**Density and minimum optical phonon frequency, crystals that contain oxygen**

Density and minimum optical phonon frequency were calculated for 18 crystals that contain oxygen with PBEsol in VASP and are collected below.

```json
[
  {"crystal": "TiSnPb2O6", "structure": "Fm-3m", "density (g/cm³)": 8.79, "min. optical phonon at Γ (cm⁻¹)": -140.8},
  {"crystal": "TiPbBi2O6", "structure": "R3", "density (g/cm³)": 8.57, "min. optical phonon at Γ (cm⁻¹)": 77.3},
  {"crystal": "Ba2TaAlO6", "structure": "P4/mmm", "density (g/cm³)": 7.49, "min. optical phonon at Γ (cm⁻¹)": 105.8},
  {"crystal": "La2ZnNiO6", "structure": "R-3", "density (g/cm³)": 7.28, "min. optical phonon at Γ (cm⁻¹)": 69.1},
  {"crystal": "ScWO4", "structure": "Cmmm", "density (g/cm³)": 7.01, "min. optical phonon at Γ (cm⁻¹)": 118.1},
  {"crystal": "Sr2ZrHfO6", "structure": "Fm-3m", "density (g/cm³)": 6.45, "min. optical phonon at Γ (cm⁻¹)": -177.3},
  {"crystal": "Zn2CdO3", "structure": "I-4m2", "density (g/cm³)": 6.12, "min. optical phonon at Γ (cm⁻¹)": 73.6},
  {"crystal": "Ga2O3", "structure": "R3m", "density (g/cm³)": 6.06, "min. optical phonon at Γ (cm⁻¹)": 124.5},
  {"crystal": "Sc2InCuO4", "structure": "P-6m2", "density (g/cm³)": 5.13, "min. optical phonon at Γ (cm⁻¹)": 44.1},
  {"crystal": "BaCaTi2O6", "structure": "I-42m", "density (g/cm³)": 5.13, "min. optical phonon at Γ (cm⁻¹)": -113.6},
  {"crystal": "Mg3CdO4", "structure": "Pm-3m", "density (g/cm³)": 4.88, "min. optical phonon at Γ (cm⁻¹)": 140.8},
  {"crystal": "LiInO2", "structure": "P6_3/mmc", "density (g/cm³)": 4.73, "min. optical phonon at Γ (cm⁻¹)": -125.6},
  {"crystal": "SrZrCO", "structure": "P3m1", "density (g/cm³)": 4.62, "min. optical phonon at Γ (cm⁻¹)": 115.0},
  {"crystal": "CaCdO2", "structure": "P-4m2", "density (g/cm³)": 4.60, "min. optical phonon at Γ (cm⁻¹)": 129.8},
  {"crystal": "InH3O3", "structure": "P6_3/m", "density (g/cm³)": 4.32, "min. optical phonon at Γ (cm⁻¹)": -40.1},
  {"crystal": "Ca3ZrTi2O9", "structure": "P4/mmm", "density (g/cm³)": 4.08, "min. optical phonon at Γ (cm⁻¹)": -258.4},
  {"crystal": "GeC3O8", "structure": "C2", "density (g/cm³)": 3.69, "min. optical phonon at Γ (cm⁻¹)": 143.8},
  {"crystal": "NaCO2", "structure": "P2_1/c", "density (g/cm³)": 2.35, "min. optical phonon at Γ (cm⁻¹)": 56.3}
]
```

The table gives no clear link between density and minimum optical phonon frequency. Mean density: 3.55 g/cm³ for the 3 crystals that contain carbon, 6.04 g/cm³ for the others. Where the phonon table shows a negative frequency, the frequency is imaginary, and the structure is not stable in the form listed.